Below are 14 crystals of space group Pm that contain boron with their volume per atom, band gap and lattice parameter b, as calculated using Quantum ESPRESSO with PBEsol. Unlike the other columns, the mean atomic mass is taken from the formula rather than calculated.

| crystal | mean atomic mass (u) | volume per atom (Å³) | band gap (eV) | b (Å) |
|---|---|---|---|---|
| Ga2InBAs4 | 71 | 21.462 | 0.00 | 3.88 |
| FeCo2PtB4 | 52 | 8.287 | 0.00 | 3.13 |
| Ga2InBP4 | 49 | 18.873 | 0.30 | 3.71 |
| Ga2InBN4 | 40 | 10.801 | 1.29 | 3.11 |
| Y2GaBN4 | 39 | 11.715 | 1.72 | 3.28 |
| FeCo2NiB4 | 34 | 7.588 | 0.00 | 3.05 |
| B2AsP | 32 | 12.579 | 0.97 | 3.29 |
| AlGa2BN4 | 29 | 9.683 | 2.90 | 3.01 |
| Sc2GaBN4 | 28 | 10.308 | 1.81 | 3.04 |
| B2AsN | 28 | 10.127 | 0.00 | 2.84 |
| Al3Ga2B3N8 | 23 | 8.839 | 3.52 | 2.91 |
| Al6GaBN8 | 22 | 10.010 | 3.72 | 3.07 |
| ScAl2BN4 | 21 | 9.941 | 2.02 | 3.06 |
| B4PN3 | 15 | 7.264 | 0.75 | 2.71 |

The largest lattice parameter b in the table belongs to Ga2InBAs4 (3.88 Å), the smallest to B4PN3 (2.71 Å). Mean atomic mass and lattice parameter b tend to rise together here, with some exceptions. One exception: AlGa2BN4 has the higher mean atomic mass (29 u against 22 u for Al6GaBN8), yet its lattice parameter b (3.01 Å) is smaller than that of Al6GaBN8 (3.07 Å). Likewise, B2AsN shows a higher mean atomic mass than ScAl2BN4 (28 u vs. 21 u), while its lattice parameter b is smaller (2.84 Å vs. 3.06 Å). Each step in Ga2InBN4 3.11 Å, Ga2InBP4 3.71 Å, Ga2InBAs4 3.88 Å swaps one element for a heavier member of the same group, and each step raises the lattice parameter b.

Band gaps calculated with PBEsol are usually smaller than measured ones.